The table lists the change in volume per atom, distance to the site's neighbours and substitution energy of 8 indium-doped crystals. The values were calculated with PET-OMat-S in UPET 0.3.1.

```
crystal  crystal structure                      defect  change in volume (%)  mean distance to neighbours (Å)  substitution energy (eV)
ZnSnO3                 R3c  In-doped, cell of 40 atoms                 0.584                           2.1826                     1.349
GaAlAs2              P-4m2  In-doped, cell of 32 atoms                 1.344                           2.6362                     0.293
Cu2AgSn             Pmn2_1  In-doped, cell of 32 atoms                -0.412                           2.8584                    -0.050
AlCu                  C2/m  In-doped, cell of 30 atoms                 1.734                           2.8263                     0.625
LiAg2                P-3m1  In-doped, cell of 27 atoms                 1.369                           2.9381                    -0.264
Ge                     R-3  In-doped, cell of 32 atoms                 1.419                           2.7544                     0.447
Si3GeC2                 Cm  In-doped, cell of 24 atoms                 3.369                           2.1889                     2.076
SiSn3O8               Cmmm  In-doped, cell of 24 atoms                 1.381                           2.1477                     1.830
```

The table shows a tendency. The higher the substitution energy, the smaller the distance to the site's neighbours, in most cases. In-doped AlCu goes against this tendency when set beside In-doped GaAlAs2. Its substitution energy is higher (0.625 eV against 0.293 eV). Its distance to the site's neighbours is larger (2.8263 Å against 2.6362 Å). Each defect is neutral. Its energy is given for atoms exchanged with the pure elements.